The table lists the maximum gap near the Fermi level, distance to the site's neighbours and change in volume per atom of 11 phosphorus-doped crystals. All values were calculated with PBE+D3(BJ) in GPAW.

| crystal | crystal structure | defect | max. gap near the Fermi level (eV) | mean distance to neighbours (Å) | change in volume (%) |
|---|---|---|---|---|---|
| SeO2 | Pmc2_1 | P-doped, cell of 24 atoms | 0.98 | 2.2948 | 5.4 |
| W4TeS7 | P3m1 | P-doped, cell of 36 atoms | 0.57 | 2.4246 | -0.9 |
| HfS2 | CdI2 type | P-doped, cell of 27 atoms | 0.51 | 2.5633 | -1.6 |
| HfSnS4 | P-3m1 | P-doped, cell of 24 atoms | 0.45 | 2.5768 | -1.7 |
| MoSeS | P-6m2 | P-doped, cell of 24 atoms | 0.42 | 2.4274 | -1.2 |
| WMoSe4 | Pmma | P-doped, cell of 24 atoms | 0.42 | 2.4079 | -1.5 |
| ZrHf3Se4S4 | P3m1 | P-doped, cell of 36 atoms | 0.39 | 2.5282 | -1.1 |
| HfSeS | P2/m | P-doped, cell of 24 atoms | 0.33 | 2.5384 | -2.0 |
| WMoTeSe3 | P3m1 | P-doped, cell of 36 atoms | 0.32 | 2.4155 | -1.2 |
| Hf2SeS3 | P3m1 | P-doped, cell of 24 atoms | 0.32 | 2.5716 | -1.6 |
| Mo2Se3S | P3m1 | P-doped, cell of 24 atoms | 0.20 | 2.4168 | -0.9 |

There is no clear tendency linking the maximum gap near the Fermi level to the change in volume per atom here.